Here we look at 6 crystals of three elements. Their volume per atom and bulk modulus were calculated with r2SCAN, using VASP, and are collected in the table.

| crystal | volume per atom (Å³) | bulk modulus (GPa) |
|---|---|---|
| Co3NiSi4 (R3) | 10.64 | 239.0 |
| ScInN2 (R-3m) | 12.07 | 199.1 |
| TaAgO3 (cubic perovskite) | 12.44 | 227.5 |
| Co2SiGe3 (Pn-3m) | 14.04 | 142.0 |
| LaPtSb (half-Heusler) | 26.62 | 92.8 |
| CdHg4Se5 (Imm2) | 29.54 | 50.5 |

Here the volume per atom and the bulk modulus tend to move in opposite directions. Not every pair follows this. Although TaAgO3 has a larger volume per atom than ScInN2 (12.44 Å³ against 12.07 Å³), its bulk modulus is higher (227.5 GPa against 199.1 GPa). In this set, no crystal has a volume per atom above that of CdHg4Se5 (29.54 Å³), and none has one below that of Co3NiSi4 (10.64 Å³).